Calculated shear modulus, mean nearest-neighbour distance, formation energy and bulk modulus of crystals of space group Cm

Using UPET 0.3.1 with PET-OMat-S+D3(BJ), we obtained the shear modulus, mean nearest-neighbour distance, formation energy and bulk modulus of 10 crystals of space group Cm, listed below.

\begin{tabular}{lrrrr}
\hline
crystal & shear modulus (GPa) & mean nearest-neighbour distance (Å) & formation energy (eV/atom) & bulk modulus (GPa) \\
\hline
Al2Ga2InN5 & 98.1 & 1.93 & -0.84 & 172.6 \\
Al3In3SbP5 & 34.7 & 2.42 & -0.30 & 69.2 \\
ZnInCuSe3 & 22.1 & 2.44 & -0.46 & 60.4 \\
Zr2Hf3SeS9 & 28.1 & 2.55 & -1.66 & 40.9 \\
HfSn2Se5S & 18.9 & 2.66 & -0.69 & 35.6 \\
Mg5PbTe2Se4 & 10.1 & 2.62 & -0.91 & 35.0 \\
Sb6Te4Se3S2 & 16.8 & 2.87 & -0.21 & 31.4 \\
GaIn7S8 & 17.2 & 2.50 & -0.61 & 29.9 \\
AlGaInSe2S & 15.6 & 2.43 & -0.63 & 27.4 \\
Bi2I5Br & 5.7 & 3.02 & -0.82 & 10.2 \\
\hline
\end{tabular}

Among these crystals, Sb6Te4Se3S2 has the highest formation energy (−0.21 eV/atom) and Zr2Hf3SeS9 the lowest (−1.66 eV/atom). In this table, the formation energy and the mean nearest-neighbour distance show no clear relation.